## Values of change in volume per atom and distance to the site's neighbours for point defects in crystals that contain tantalum

Here we look at 19 point defects in crystals that contain tantalum. For each one the table gives change in volume per atom and distance to the site's neighbours, calculated with PET-OMAD-S using UPET.

```
crystal     crystal structure                      defect  change in volume (%)  mean distance to neighbours (Å)
TaNbCr4                 F-43m  Ti-doped, cell of 24 atoms                -0.444                            2.863
TiTaSi2                 P-6m2                      25% Zr                 2.571                            2.833
ScTaPd6                P4/mmm  Cd-doped, cell of 32 atoms                 0.137                            2.831
TaAl3                  I4/mmm                    2.08% Zn                -0.087                            2.800
TaCo2Mo                  Cmmm                    6.25% Pd                 1.067                            2.699
TaWSi2Ge2                Amm2  Al-doped, cell of 36 atoms                 0.048                            2.694
Ta2Nb2AsP3                 C2                    12.5% Hf                 0.769                            2.588
Ta2O5                    Cmmm                       2% Se                -0.071                            2.548
TaNbP2                  P-6m2  Mo-doped, cell of 36 atoms                -0.488                            2.489
ZrTa3C4                 Pm-3m  Si-doped, cell of 32 atoms                 3.120                            2.413
TaNb3N4                  Pmm2                    16.7% Sb                 3.488                            2.380
TaSiC2                   P3m1                     12.5% P                 4.895                            2.295
Ta3WN4                  P-6m2                     6.25% O                 0.401                            2.251
TaNbC                    P3m1                      25% Hf                 1.661                            2.237
TaSi4C5                  P3m1  As-doped, cell of 40 atoms                 3.474                            2.211
TaNbCN                   Pmm2   W-doped, cell of 32 atoms                -0.522                            2.192
TaSi5C6                  P3m1                     4.17% P                 2.293                            2.172
TiTa4VC4                 C2/m                    12.5% Mo                -0.956                            2.104
TaN                     P-62m  Nb-doped, cell of 36 atoms                 0.006                            2.056
```

The distance to the site's neighbours and the change in volume per atom show no clear relation in this table. The largest distance to the site's neighbours in this set belongs to Ti-doped TaNbCr4, and the smallest distance to the site's neighbours belongs to Nb-doped TaN. Their values are 2.863 Å and 2.056 Å.